For 8 crystals of space group P-62m we computed the elastic constant C33, longitudinal speed of sound and Poisson's ratio with PET-OMat-S in UPET, and the results are collected in the table.

```
crystal      C33 (GPa)  longitudinal speed of sound (km/s)  Poisson's ratio
ScAuP           153.75                                 4.0             0.40
Ti3Pt3Si2Ge     215.67                                 5.0             0.34
TiWGe           220.44                                 5.1             0.33
Ti3Ta3SiGe2     231.01                                 5.4             0.28
NiReP           395.74                                 5.6             0.33
RuWSi           371.72                                 5.8             0.31
NiRu2           449.75                                 6.1             0.30
NbMnB           446.83                                 7.9             0.22
```

Sorted from the highest elastic constant C33 to the lowest elastic constant C33, the list starts with NiRu2 at 449.75 GPa and ends with ScAuP at 153.75 GPa. The longitudinal speed of sound and the elastic constant C33 broadly move together here. Where the longitudinal speed of sound is higher, the elastic constant C33 is mostly higher too.

An example that breaks the trend is RuWSi, which has a higher longitudinal speed of sound than NiReP (5.8 km/s and 5.6 km/s) but an elastic constant C33 that is lower (371.72 GPa and 395.74 GPa). Averaged over the 3 crystals that contain germanium, the elastic constant C33 is 222.37 GPa. For the remaining crystals the average is 363.56 GPa.